**Table of formation energy and minimum direct gap for crystals of space group Cm**

Calculations with HSE06 in the unnamed plane-wave code gave the formation energy and minimum direct gap of 13 crystals of space group Cm, which the table reports. The mean atomic mass follows from the chemical formula and is not a result of the calculations.

```
crystal       mean atomic mass (u)  formation energy (eV/atom)  minimum direct gap (eV)
ZnAu2SnSe3S                 105.88                      −0.311                    0.500
Ga2In2Te5S                  103.91                      −0.444                    0.756
ZnAg2SnSe3S                  83.60                      −0.464                    0.812
CaInAgSe3                    83.28                      −0.986                    1.320
ZnInCuSe3                    80.11                      −0.676                    0.962
Zn3CdSe4                     78.05                      −0.829                    2.016
ZnGaCuSe3                    72.59                      −0.701                    1.171
ZnCu2SnSe3S                  72.52                      −0.539                    0.804
MgHgS2                       72.25                      −0.907                    2.043
ZnAlCuSe3                    65.47                      −0.818                    1.762
Mg4Te3S                      64.01                      −1.137                    2.717
Al2B4Sb2As3P                 49.71                      −0.011                    1.279
Ga3BP3N                      40.86                      −0.228                    0.289
```

The minimum direct gap is largest for Mg4Te3S, at 2.717 eV, and smallest for Ga3BP3N, at 0.289 eV. The formation energy and the minimum direct gap tend to move in opposite directions: where the formation energy is higher, the minimum direct gap is mostly smaller.

The tendency does not hold for Al2B4Sb2As3P compared with ZnCu2SnSe3S. Although the formation energy of Al2B4Sb2As3P is higher, at −0.011 eV/atom against −0.539 eV/atom, its minimum direct gap of 1.279 eV is larger than the 0.804 eV of ZnCu2SnSe3S. Replacing one element by the next one down its group gives the series ZnAlCuSe3 1.762 eV, ZnGaCuSe3 1.171 eV, ZnInCuSe3 0.962 eV. The minimum direct gap decreases at each step. Splitting the table gives 3 crystals that contain tin, with a mean minimum direct gap of 0.705 eV. The other crystals average 1.431 eV.